Crystals of 5 elements: band gaps

The following values are calculated, not measured: band gaps for 11 crystals of 5 elements, obtained with r2SCAN in VASP. The geometries used here come from an earlier relaxation with PBEsol. The mean atomic mass requires no calculation beyond the formula itself.

```
crystal	band gap (eV)	mean atomic mass (u)
Ga2Au4Sn4BiSb (P-42m)	0.000	144
Al3In5Sb6AsP (Pm)	0.357	93
HfTiNbWN4 (P2/m)	0.000	70
ZrTiSnPbO6 (Pmm2)	1.855	56
BaSrHfTiO6 (P4mm)	2.287	55
Y2Nb2SeSN4 (P-6m2)	0.000	53
Y2ScAl2In3N8 (Pm)	1.955	46
HfTiNbGeO8 (P222)	0.000	43
MgZnGeSnO6 (R3)	3.021	38
Sr2MnAlO5F (Pmmm)	0.000	36
Li4SiPCN3 (Amm2)	1.705	14
```

Averaged over the 3 crystals that contain niobium, the band gap is 0.000 eV. For the rest of the table the mean is 1.397 eV. The mean atomic mass and the band gap vary largely independently of each other in these data.